### Crystals of three elements: minimum optical phonon frequencies

The minimum optical phonon frequencies were calculated for 14 crystals of three elements. The method is PET-OMAD-S. The program is UPET. Note on the mean atomic mass: it is taken from the formula. It was not calculated.

```
crystal            min. optical phonon at Γ (cm⁻¹)  mean atomic mass (u)
Hg3Te2Se (P-3m1)                            -48.15                 156.0
LuRe6Sn6 (P6/mmm)                           -41.23                 154.2
Ag2AuSb2 (Aea2)                             -43.15                 131.2
HgSnSe2 (P4/mmm)                             30.48                 119.3
Cd3PbS4 (Pm-3m)                              45.79                  84.1
Nb2As3P (Cm)                                125.35                  73.6
Rb2PtCl4 (P4/mmm)                            62.83                  72.5
Cd3WS6 (Fm-3m)                             -195.59                  71.3
AlB5Sb6 (P3m1)                               41.67                  67.6
GaIn2S3 (P-3m1)                              59.08                  65.9
Al3InAs4 (Pm)                                43.98                  61.9
CuAgN (P-6m2)                                91.31                  61.8
Ti3TaSi4 (Pm)                               137.49                  54.6
Si4GeSn (Cm)                                 72.90                  50.6
```

The minimum optical phonon frequency and the mean atomic mass tend to move in opposite directions. A higher minimum optical phonon frequency mostly goes with a lower mean atomic mass. The tendency does not hold for Nb2As3P and Al3InAs4. The minimum optical phonon frequency of Nb2As3P is higher (125.35 cm⁻¹, against 43.98 cm⁻¹ for Al3InAs4). Its mean atomic mass is higher (73.6 u, against 61.9 u). HgSnSe2 and Cd3WS6 are another exception. HgSnSe2 has the higher minimum optical phonon frequency (30.48 cm⁻¹ against -195.59 cm⁻¹), but its mean atomic mass is higher: 119.3 u against 71.3 u. The minimum optical phonon frequency ranges from -195.59 cm⁻¹ for Cd3WS6 to 137.49 cm⁻¹ for Ti3TaSi4. In the table, a negative phonon frequency stands for an imaginary frequency. An imaginary frequency means that the structure is not stable in this form.